This entry gives the calculated density and volume per atom for 7 crystals of three elements, obtained with MACE-MPA-0 in MACE. The formula gives the mean atomic mass directly. It is not an outcome of the calculations.

```
crystal          density (g/cm³)  volume per atom (Å³)  mean atomic mass (u)
Si3Pb2C5 (C2)              6.824                 13.60                 55.87
TaNbCo4 (P-3m1)           11.011                 12.81                 84.93
HfTi3N4 (P-6m2)            7.815                 10.04                 47.26
GaInN2 (I-42d)             6.434                 13.71                 53.14
LiSbTe2 (Pnnm)             5.466                 29.16                 95.97
MnFeB (Fmmm)               7.730                  8.71                 40.53
Si8GePb3 (Cm)              5.077                 25.05                 76.58
```

At 29.16 Å³, the volume per atom of LiSbTe2 is the largest in the table. The smallest volume per atom belongs to MnFeB, with 8.71 Å³. The density and the volume per atom mostly run in opposite directions: a higher density usually comes with a smaller volume per atom. TaNbCo4 runs against this trend. Its density is higher than that of MnFeB (11.011 g/cm³ against 7.730 g/cm³), yet its volume per atom is larger (12.81 Å³ against 8.71 Å³). Heavier atoms make TaNbCo4 denser than MnFeB: the mean atomic mass is 84.93 u for TaNbCo4 and 40.53 u for MnFeB, which more than offsets the larger volume per atom of TaNbCo4.